# Films with (11-20) faces: band gap, electron affinity and ionisation energy

The table lists the band gap, electron affinity and ionisation energy of 10 films with (11-20) faces, calculated with LDA in SIESTA. Structures were not relaxed with the method used here but earlier, with PBEsol.

| crystal | crystal structure | film | band gap (eV) | electron affinity (eV) | ionisation energy (eV) |
|---|---|---|---|---|---|
| ZrZnO3(11-20) | R3c | 5.3 Å | 3.0 | 3.643 | 6.682 |
| LiTaO3(11-20) | R3c | 7.7 Å | 3.0 | 4.311 | 7.261 |
| NaNbO3(11-20) | R3c | 11.0 Å | 2.4 | 4.242 | 6.667 |
| Zn2SeS(11-20) | R3m | 5.8 Å | 2.3 | 3.611 | 5.927 |
| AlGaO3(11-20) | R3c | 9.8 Å | 2.2 | 5.153 | 7.359 |
| InTlS2(11-20) | P6_3/mmc | 3.8 Å | 1.9 | 3.960 | 5.854 |
| LiGaS2(11-20) | P3m1 | 11.4 Å | 1.5 | 4.404 | 5.926 |
| AlGa2In2P5(11-20) | R3m | 7.9 Å | 1.2 | 4.179 | 5.411 |
| AlGaIn2Sb4(11-20) | P3m1 | 6.7 Å | 0.6 | 4.458 | 5.016 |
| Li4CuAuSb2(11-20) | R3m | 4.5 Å | 0.2 | 2.912 | 3.137 |

A higher ionisation energy mostly goes with a larger band gap in this table. Compare AlGaO3(11-20) with ZrZnO3(11-20). The ionisation energy of AlGaO3(11-20) is higher (7.359 eV against 6.682 eV), while its band gap is smaller (2.2 eV against 3.0 eV). A mean band gap of 2.6 eV is found for the 4 crystals that contain oxygen, and one of 1.3 eV for the others.